Computed surface energy and density of states near the Fermi level of films with (001) faces

Here you find 8 films with (001) faces. For each of them, the surface energy and density of states near the Fermi level were calculated with PBE in VASP 6.6.1, and the table shows the results.

<table>
<tr><th>crystal</th><th>crystal structure</th><th>film</th><th>surface energy (J/m²)</th><th>DOS within 0.2 eV of the Fermi level (states/eV per atom)</th></tr>
<tr><td>TaC(001)</td><td>rock salt</td><td>6.7 Å</td><td>1.52</td><td>0.33</td></tr>
<tr><td>NiPdGe(001)</td><td>P4/nmm</td><td>18.9 Å</td><td>1.01</td><td>0.18</td></tr>
<tr><td>Cu(001)</td><td>fcc</td><td>5.4 Å</td><td>1.45</td><td>0.33</td></tr>
<tr><td>NiCu6(001)</td><td>C2/m</td><td>7.6 Å</td><td>1.58</td><td>0.45</td></tr>
<tr><td>CoNi2Si6(001)</td><td>Immm</td><td>22.9 Å</td><td>1.28</td><td>0.18</td></tr>
<tr><td>Mo(001)</td><td>bcc</td><td>11.1 Å</td><td>3.25</td><td>0.99</td></tr>
<tr><td>TiWO4(001)</td><td>P2/c</td><td>7.3 Å</td><td>1.05</td><td>0.41</td></tr>
<tr><td>Ta4C5(001)</td><td>I4/m</td><td>6.6 Å</td><td>1.45</td><td>0.30</td></tr>
</table>

If you compare the surface energy and the density of states near the Fermi level column, you will see that a higher surface energy mostly goes with a higher density of states near the Fermi level. Not every pair fits. Take Ta4C5(001) (surface energy 1.45 J/m², density of states near the Fermi level 0.30 states/eV per atom) and TiWO4(001) (surface energy 1.05 J/m², density of states near the Fermi level 0.41 states/eV per atom): Ta4C5(001) has the higher surface energy, yet its density of states near the Fermi level is lower. Of all crystals in the table, Mo(001) has the highest surface energy (3.25 J/m²), and NiPdGe(001) has the lowest surface energy (1.01 J/m²).